The table lists 15 crystals of the Cu3Au type together with their elastic constant C44 and mean nearest-neighbour distance, as calculated with r2SCAN in GPAW 26.7.0.

<table>
<tr><th>crystal</th><th>C44 (GPa)</th><th>mean nearest-neighbour distance (Å)</th></tr>
<tr><td>FeNi3</td><td>148</td><td>2.489</td></tr>
<tr><td>Ru3W</td><td>237</td><td>2.715</td></tr>
<tr><td>TaRu3</td><td>181</td><td>2.742</td></tr>
<tr><td>Pd3Ru</td><td>121</td><td>2.745</td></tr>
<tr><td>TiZn3</td><td>85</td><td>2.746</td></tr>
<tr><td>NbIr3</td><td>260</td><td>2.758</td></tr>
<tr><td>NbZn3</td><td>97</td><td>2.760</td></tr>
<tr><td>CuAu3</td><td>41</td><td>2.851</td></tr>
<tr><td>ZrZn3</td><td>78</td><td>2.853</td></tr>
<tr><td>LiAu3</td><td>35</td><td>2.863</td></tr>
<tr><td>AgAu3</td><td>36</td><td>2.923</td></tr>
<tr><td>Mg3P</td><td>21</td><td>2.983</td></tr>
<tr><td>YGa3</td><td>43</td><td>2.998</td></tr>
<tr><td>CaIn3</td><td>27</td><td>3.306</td></tr>
<tr><td>CaSn3</td><td>27</td><td>3.350</td></tr>
</table>

None of the other crystals reaches the mean nearest-neighbour distance of CaSn3, which is 3.350 Å, and none goes below that of FeNi3, which is 2.489 Å. Where the mean nearest-neighbour distance is larger, the elastic constant C44 is usually lower.

Compare NbIr3 with FeNi3. The mean nearest-neighbour distance is larger for NbIr3 (2.758 Å against 2.489 Å), but the elastic constant C44 of NbIr3 is higher (260 GPa against 148 GPa). The mean nearest-neighbour distance barely separates Ru3W from TiZn3, at 2.715 Å and 2.746 Å, while the elastic constant C44 does, at 237 GPa and 85 GPa.